The change in volume per atom and distance to the site's neighbours of point defects in crystals that contain tin

The table below lists the change in volume per atom and distance to the site's neighbours of 7 point defects in crystals that contain tin, all calculated at the SevenNet-l3i5 level with SevenNet 0.13.0.

| crystal | crystal structure | defect | change in volume (%) | mean distance to neighbours (Å) |
|---|---|---|---|---|
| Mn2Pt2SnSb | R3m | 12.5% Cr | 0.1 | 2.74 |
| Sr2SnS4 | Ama2 | Pb-doped, cell of 28 atoms | 0.5 | 2.54 |
| Cd2GeSnO6 | R3 | Al-doped, cell of 40 atoms | 0.0 | 1.95 |
| CuAg11Sn4 | Pmm2 | 25% Ge | -1.8 | 2.96 |
| SnO2 | P4_2/mnm | V-doped, cell of 24 atoms | -2.1 | 1.99 |
| LiMgPtSn | F-43m | Zn-doped, cell of 32 atoms | -0.5 | 2.71 |
| HfGeSn2O8 | Imm2 | 16.7% Bi | 2.1 | 2.23 |

One looks in vain here for a systematic link between the change in volume per atom and the distance to the site's neighbours.